For 13 crystals of three elements, we calculated the density and volume per atom with r2SCAN, using the unnamed plane-wave code. The results are collected in the table. The column with the mean atomic mass was not calculated in the simulations but taken from the formula of each crystal.

```
crystal   structure  density (g/cm³)  volume per atom (Å³)  mean atomic mass (u)
CuAg2Sn          Pm             9.54                 17.33                    99
Ge4SnPb3       Amm2             6.87                 31.12                   129
ScTlSe2        R-3m             6.46                 26.16                   102
SrCd2O3        Cmmm             6.18                 16.14                    60
MgCd7O8        P3m1             6.18                 15.77                    59
HgPb3S4       P-43m             5.94                 33.22                   119
Mg2GaTl       F-43m             5.93                 22.57                    81
K3Ag3Bi2      P-6m2             5.63                 31.68                   107
MgCd5Se6       P3m1             5.16                 28.44                    88
SrTiO3     P6_3/mmc             4.94                 12.33                    37
Mg3ZnIn2       Amm2             4.70                 21.69                    61
NbAgS3           R3             4.69                 21.01                    59
YSc5N6         C2/m             4.61                 11.95                    33
```

Crystals with a higher mean atomic mass tend to have a larger volume per atom as well. CuAg2Sn and Mg2GaTl go against this tendency. The mean atomic mass is 99 u for CuAg2Sn and 81 u for Mg2GaTl, so it is higher for CuAg2Sn, but the volume per atom of CuAg2Sn is smaller: 17.33 Å³ compared with 22.57 Å³. Of all crystals in the table, HgPb3S4 has the largest volume per atom (33.22 Å³), and YSc5N6 has the smallest volume per atom (11.95 Å³).